Calculated bulk modulus, volume per atom and minimum optical phonon frequency of crystals that contain oxygen

For 13 crystals that contain oxygen, the bulk modulus, volume per atom and minimum optical phonon frequency were calculated with SevenNet-0, using SevenNet, and are collected in the table that follows. The mean atomic mass in the table is not a result of the calculations. It follows directly from the chemical formula.

| crystal | structure | bulk modulus (GPa) | volume per atom (Å³) | mean atomic mass (u) | min. optical phonon at Γ (cm⁻¹) |
|---|---|---|---|---|---|
| ScGa2InO6 | P-3m1 | 168.2 | 11.66 | 39.52 | 91.15 |
| Si3CO8 | C2 | 30.1 | 12.39 | 18.69 | 50.05 |
| LaGa2BiO6 | P-3m1 | 143.5 | 14.16 | 58.33 | 61.58 |
| Mg5Cd2O7 | C2/m | 143.0 | 10.90 | 32.74 | 108.73 |
| MgZrAl2O6 | P4/mmm | 205.8 | 9.80 | 26.55 | −233.06 |
| CaHfO2F2 | R3m | 128.8 | 12.47 | 48.09 | 125.65 |
| Bi4PIO4 | C2/m | 51.5 | 19.78 | 105.78 | −43.97 |
| SiGe2SnO8 | Cmmm | 202.4 | 9.98 | 35.00 | 154.05 |
| AlInO3 | R-3c | 171.6 | 10.33 | 37.96 | −138.94 |
| ZrGeO4 | P2_12_12 | 184.0 | 11.23 | 37.98 | 128.04 |
| Ba3Mg2CdB3O9F3 | R3 | 75.1 | 14.52 | 38.40 | 42.51 |
| Sr6SnPbO2 | Fm-3m | 43.3 | 28.15 | 88.36 | 38.21 |
| Mg2Zn3O5 | R3m | 122.7 | 12.36 | 32.47 | 60.32 |

A larger volume per atom is generally accompanied by a lower bulk modulus in this table. The tendency does not hold in every case. Compare LaGa2BiO6 and Mg2Zn3O5: the former has the larger volume per atom (14.16 Å³ against 12.36 Å³), but its bulk modulus is higher (143.5 GPa against 122.7 GPa).

Ba3Mg2CdB3O9F3 and Si3CO8 provide another counterexample. With 14.52 Å³ against 12.39 Å³, Ba3Mg2CdB3O9F3 has the larger volume per atom of the two, but its bulk modulus, 75.1 GPa, is higher than the value of 30.1 GPa for Si3CO8. With volumes per atom of 12.39 Å³ and 12.47 Å³, Si3CO8 and CaHfO2F2 are almost alike in this respect, yet the bulk modulus is 30.1 GPa for the one and 128.8 GPa for the other.

The negative entries in the table are to be read as imaginary frequencies. A structure that shows such a frequency is not stable in the form considered.